The table below lists the elastic constant C44, elastic constant C33, density and elastic constant C13 of 10 crystals that contain nitrogen, which we calculate with PBEsol in VASP.

| crystal | structure | C44 (GPa) | C33 (GPa) | density (g/cm³) | C13 (GPa) |
|---|---|---|---|---|---|
| WN2 | P-6m2 | 235 | 1017.7 | 12.40 | 216.0 |
| WMo3N4 | P-6m2 | 244 | 809.3 | 11.08 | 228.7 |
| TiMoN2 | P-3m1 | 272 | 799.5 | 7.42 | 183.2 |
| MoN | wurtzite | 38 | 629.4 | 7.90 | 253.8 |
| Hf2NbCN2 | I4mm | 139 | 623.0 | 11.97 | 110.8 |
| ZnGeN2 | R3m | 71 | 317.9 | 5.98 | 83.8 |
| Ni2NCl | P-4m2 | 13 | 257.7 | 5.57 | 99.5 |
| ScGa2InN4 | P-42m | 84 | 231.6 | 5.66 | 134.6 |
| BaNa2BrN | P4/mmm | 17 | 71.0 | 3.73 | 11.5 |
| KYCdN2 | P-4m2 | 5 | 60.5 | 4.07 | 9.5 |

The elastic constant C13 is highest for MoN, at 253.8 GPa, and lowest for KYCdN2, at 9.5 GPa. The elastic constant C33 and the elastic constant C13 largely go together: a higher elastic constant C33 usually comes with a higher elastic constant C13.

An exception is WN2: its elastic constant C33 of 1017.7 GPa is higher than that of MoN (629.4 GPa), while its elastic constant C13 of 216.0 GPa is lower than that of MoN (253.8 GPa). Splitting the table, we find a mean elastic constant C13 of 221.9 GPa for the 3 crystals that contain molybdenum and of 95.1 GPa for the rest. With 629.4 GPa and 623.0 GPa, the elastic constant C33 of MoN and Hf2NbCN2 is almost equal, while the elastic constant C13 is 253.8 GPa for MoN and 110.8 GPa for Hf2NbCN2.

These results say nothing about whether each crystal can actually be synthesised. Some exist only as computed structures.